### Bulk modulus, elastic constant C33 and mean nearest-neighbour distance for a set of crystals that contain silicon

Here we give the bulk modulus, elastic constant C33 and mean nearest-neighbour distance of 14 crystals that contain silicon. The values come from PET-OMAD-S calculations in UPET 0.3.1. These calculations do not show whether all of these crystals can be made. Some of them exist only on paper.

```
crystal	bulk modulus (GPa)	C33 (GPa)	mean nearest-neighbour distance (Å)
SrMgSi (P4/nmm)	42.5	72	2.943
Si3Sn5 (P3m1)	50.7	98	2.587
CdCu2SiSe4 (I-4)	67.0	87	2.376
Si2Ge (P-3m1)	80.4	158	2.367
ZnSiP2 (I-42d)	89.7	135	2.278
Si3Ge2SnC2 (P3m1)	105.2	239	2.079
Hf2Si2PBr (P4mm)	119.5	192	2.645
Mg4Si3SnN8 (R3m)	143.1	296	1.827
Ta2Si (I4/mcm)	191.9	264	2.590
Ti2Ta3Si2C3 (R3m)	192.6	314	2.254
NbMoSi (P-62m)	203.0	299	2.551
TaSi7C8 (P3m1)	210.2	488	1.904
ZrSiO4 (I4_1/amd)	211.8	449	1.715
ZnSiN2 (R-3m)	258.8	524	1.984
```

In most cases, a crystal with a higher elastic constant C33 also has a higher bulk modulus. This is a tendency, not a law. CdCu2SiSe4 and Si3Sn5 are a counterexample. With 98 GPa against 87 GPa, Si3Sn5 has the higher elastic constant C33. But its bulk modulus is lower: 50.7 GPa, against 67.0 GPa for CdCu2SiSe4. The bulk modulus averages 198.2 GPa over the 3 crystals that contain tantalum. Over the other crystals it averages 124.7 GPa. Of all crystals here, ZnSiN2 has the highest bulk modulus. Its value is 258.8 GPa. The lowest bulk modulus belongs to SrMgSi, with 42.5 GPa.